Films with (010) faces: calculated ionisation energy, mean nearest-neighbour distance, surface energy and electron affinity

I calculated ionisation energy, mean nearest-neighbour distance, surface energy and electron affinity for 7 films with (010) faces with PBE, using VASP 6.6.1. The results are collected in the table below.

| crystal | crystal structure | film | ionisation energy (eV) | mean nearest-neighbour distance (Å) | surface energy (J/m²) | electron affinity (eV) |
|---|---|---|---|---|---|---|
| Al3GaAs3P(010) | Cm | 10.0 Å | 5.31 | 2.41 | 0.711 | 4.445 |
| RuP4(010) | P-1 | 13.2 Å | 5.16 | 2.23 | 1.555 | 5.020 |
| Ge2Sn2Te3Se(010) | Cm | 4.3 Å | 4.63 | 2.77 | 0.154 | 3.896 |
| La2S2O(010) | Pnma | 6.1 Å | 4.84 | 2.51 | 0.767 | 2.688 |
| ScInN2(010) | Pmmn | 9.2 Å | 4.15 | 2.25 | 0.866 | 2.891 |
| SiO2(010) | Cc | 8.8 Å | 6.62 | 1.58 | 1.748 | 4.969 |
| MgZn2CdO4(010) | Cm | 6.8 Å | 5.85 | 1.96 | 0.857 | 4.426 |

The highest ionisation energy in the table belongs to SiO2(010) (6.62 eV), the lowest to ScInN2(010) (4.15 eV). As a rule, the mean nearest-neighbour distance is smaller where the ionisation energy is higher, though not in every case. This does not hold for La2S2O(010) and ScInN2(010). Although La2S2O(010) has the higher ionisation energy (4.84 eV against 4.15 eV), its mean nearest-neighbour distance of 2.51 Å is larger than that of ScInN2(010), 2.25 Å. The 3 crystals that contain oxygen have a mean ionisation energy of 5.77 eV. The others have a mean of 4.81 eV.